# Calculated band gap on the k-point mesh and net spin moment per atom for crystals of four elements

The following table gives the band gap on the k-point mesh and net spin moment per atom for 18 crystals of four elements. The values are results of PBE+U calculations run in VASP. A gap below 0.1 eV counts as zero.

| crystal | gap on the k-point mesh (eV) | net moment per atom (μB) |
|---|---|---|
| K3Cr2Co2O8 (Pmmn) | 0.00 | 0.000 |
| La5Gd3Ir2Pb2 (F-43m) | 0.00 | 0.000 |
| Mn3ZnCr8O16 (C222) | 2.74 | 0.179 |
| KCoPtF5 (Imma) | 0.28 | 0.000 |
| Gd2MnGa6In2 (P4/mmm) | 0.00 | 1.080 |
| K2Ti7Cr2O19 (C2/m) | 0.59 | 0.133 |
| CsVSe2O6 (Cc) | 1.94 | 0.200 |
| Ba2MnOF6 (Cc) | 0.94 | 0.300 |
| RbGdW2O8 (C2/c) | 3.27 | 0.583 |
| VFeAu2F7 (Imma) | 0.53 | 0.545 |
| BaLaMnO4 (Aem2) | 0.00 | 0.571 |
| Cs2NiP2O7 (Cc) | 3.57 | 0.167 |
| Ni3Sn4PbO12 (Im-3) | 1.68 | 0.300 |
| Ca3MnRuO7 (I4mm) | 0.00 | 0.375 |
| Nb5VCr3O21 (Cm) | 0.00 | 0.200 |
| MnCo3SiO7 (P6_3) | 1.75 | 0.000 |
| GdGa4Fe9B (I4/mcm) | 0.00 | 0.616 |
| BaEu2Rh4Ge16 (I4/mmm) | 0.00 | 0.604 |

For the crystals considered here, the net spin moment per atom and the band gap on the k-point mesh vary largely independently of each other.